**Results for fluorine interstitials: maximum shift of a host atom, maximum gap near the Fermi level and defect formation energy**

Calculations with r2SCAN, carried out in VASP 6.6.1, provided the maximum shift of a host atom, maximum gap near the Fermi level and defect formation energy of the 14 fluorine interstitials given in the table.

| crystal | crystal structure | defect | max. shift of a host atom (Å) | max. gap near the Fermi level (eV) | defect formation energy (eV) |
|---|---|---|---|---|---|
| BN | zinc blende | F interstitial, cell of 55 atoms | 0.69 | 1.91 | 9.965 |
| PbF2 | Pnma | F interstitial, cell of 25 atoms | 1.20 | 3.51 | 3.558 |
| MgZnO2 | R-3m | F interstitial, cell of 29 atoms | 1.51 | 1.92 | 1.745 |
| K2GeF6 | P-3m1 | F interstitial, cell of 28 atoms | 0.56 | 4.50 | 1.055 |
| Zr3N4 | I-43d | F interstitial, cell of 29 atoms | 2.15 | 1.08 | 1.015 |
| LiIO3 | P6_3 | F interstitial, cell of 31 atoms | 1.57 | 3.32 | 0.482 |
| TeO2 | P4_12_12 | F interstitial, cell of 25 atoms | 1.07 | 2.12 | -0.332 |
| BaIF | P4/nmm | F interstitial, cell of 25 atoms | 0.43 | 3.81 | -1.200 |
| ZnCdHgS3 | P3m1 | F interstitial, cell of 25 atoms | 0.13 | 1.07 | -1.377 |
| CdHgSeS | R3m | F interstitial, cell of 29 atoms | 0.25 | 0.32 | -1.772 |
| Si3Sn | Cmcm | F interstitial, cell of 33 atoms | 0.95 | 0.28 | -1.963 |
| PbSe | rock salt | F interstitial, cell of 33 atoms | 0.28 | 0.72 | -2.017 |
| Zn2CdTe3 | P3m1 | F interstitial, cell of 25 atoms | 0.61 | 1.44 | -2.029 |
| Cu3N | ReO3 type | F interstitial, cell of 33 atoms | 0.03 | 0.26 | -2.383 |

With 4.50 eV, the F interstitial in K2GeF6 has the largest maximum gap near the Fermi level of all crystals in the table, whereas the maximum gap near the Fermi level of the F interstitial in Cu3N is smallest, at 0.26 eV. Where the defect formation energy is higher, the maximum gap near the Fermi level is mostly larger too. One deviation from the trend is found when the F interstitial in BN is compared with the F interstitial in BaIF: with a higher defect formation energy (9.965 eV against -1.200 eV), the F interstitial in BN nevertheless has a maximum gap near the Fermi level that is smaller (1.91 eV against 3.81 eV). A further exception is found for the F interstitial in CdHgSeS and the F interstitial in Zn2CdTe3: the F interstitial in CdHgSeS has the higher defect formation energy of the two (-1.772 eV against -2.029 eV), yet its maximum gap near the Fermi level (0.32 eV) is smaller than that of the F interstitial in Zn2CdTe3 (1.44 eV). Averaged over the 3 crystals that contain fluorine, the maximum gap near the Fermi level is 3.94 eV. For the other crystals, the average is 1.31 eV. The defects are neutral, and their energies refer to atoms exchanged with the pure elements.